### Calculated volume per atom, formation energy and density of crystals of three elements

We calculated the volume per atom, formation energy and density of 11 crystals of three elements using rev-vdW-DF2 as implemented in Quantum ESPRESSO 7.5. The table below collects the values.

| crystal | structure | volume per atom (Å³) | formation energy (eV/atom) | density (g/cm³) |
|---|---|---|---|---|
| Sn2Te3Se | P-6m2 | 29.80 | -0.07 | 6.49 |
| CdSnCl4 | C2/m | 27.32 | -1.17 | 3.78 |
| CdGeS2 | I4/mcm | 25.86 | -0.18 | 4.00 |
| BSbAs2 | P3m1 | 22.90 | 0.37 | 5.12 |
| GeSb2S4 | R-3m | 22.42 | -0.14 | 4.70 |
| GeSn2C | P3m1 | 21.65 | 0.59 | 6.18 |
| WTeS | P-3m1 | 21.63 | -0.41 | 8.79 |
| Ti2TeS3 | P3m1 | 21.09 | -1.15 | 4.19 |
| GePb8C7 | P3m1 | 20.28 | 1.34 | 9.28 |
| Mo2TeS3 | P-3m1 | 19.69 | -0.77 | 5.84 |
| SnPbH8 | Amm2 | 12.03 | 0.17 | 4.61 |

- No clear link between the volume per atom and the density emerged from these values.
- Density equals the mean atomic mass divided by the volume per atom. With the mass in u and the volume in Å³, multiplying by 1.6605 gave the density in g/cm³.
- GeSn2C and WTeS matched closely in volume per atom, with 21.65 Å³ and 21.63 Å³, while their densities of 6.18 g/cm³ and 8.79 g/cm³ were clearly apart.
- The largest volume per atom belonged to Sn2Te3Se (29.80 Å³), the smallest to SnPbH8 (12.03 Å³).